We calculate the band gaps of 17 crystals of space group P4mm that contain oxygen with HSE06@PBE, using GPAW, and collect the values in the table below. Before these calculations, the crystal structures are relaxed with rev-vdW-DF2. Unlike the other values, the mean atomic mass follows from the formula and requires no calculation.

| crystal | band gap (eV) | mean atomic mass (u) |
|---|---|---|
| CdSn5O6 | 0.682 | 67 |
| MgCdGe2O4 | 1.329 | 43 |
| LiAsO2 | 2.099 | 28 |
| GePbO2 | 1.677 | 78 |
| MgSn5O6 | 1.134 | 59 |
| Zn2Ge3Pb3O8 | 1.834 | 69 |
| CaSnO2 | 2.260 | 48 |
| MgGeSn4O6 | 1.192 | 56 |
| SnPb3O4 | 1.642 | 101 |
| LiSbO2 | 1.973 | 40 |
| ZnPb2O3 | 2.489 | 88 |
| Ge3Sn5O8 | 1.012 | 59 |
| MgGe2Sn3O6 | 2.048 | 52 |
| SnPbO2 | 1.232 | 89 |
| MgSn2O3 | 1.913 | 52 |
| ZnGe2O3 | 1.976 | 43 |
| MgPb2O3 | 2.663 | 81 |

The band gap ranges from 0.682 eV for CdSn5O6 to 2.663 eV for MgPb2O3. The table shows no clear relation between the mean atomic mass and the band gap. Although ZnPb2O3 and SnPbO2 share almost the same mean atomic mass (88 u and 89 u), their band gap is clearly different, 2.489 eV and 1.232 eV.

Whether every crystal in this list can be made remains open, since calculations like these do not address it. Some are known only on paper.